For 7 elemental crystals, the density, maximum atomic spin moment and volume per atom were calculated with LDA using VASP, and the results are given below.

```
crystal  structure  density (g/cm³)  max. spin moment of an atom (μB)  volume per atom (Å³)
Co             hcp             9.79                              1.49                 10.00
Co        P6_3/mmc             9.76                              1.53                 10.03
Co          I4/mmm             9.60                              1.62                 10.19
Co            Cmcm             9.40                              1.31                 10.41
Co           Fd-3m             9.33                              1.65                 10.49
Gd             hcp             8.92                              6.89                 29.29
Sm             hcp             8.20                              5.62                 30.45
```

The largest maximum atomic spin moment was found for Gd, at 6.89 μB. The smallest maximum atomic spin moment belonged to Co (Cmcm), at 1.31 μB. Density and maximum atomic spin moment tended to move in opposite directions: where the density was higher, the maximum atomic spin moment was mostly smaller. Co (P6_3/mmc) was an exception when compared with Co (Cmcm). Its density was higher, 9.76 g/cm³ against 9.40 g/cm³, and yet its maximum atomic spin moment was larger, 1.53 μB against 1.31 μB. With LDA, calculated volumes usually came out slightly too small, and densities correspondingly slightly too high.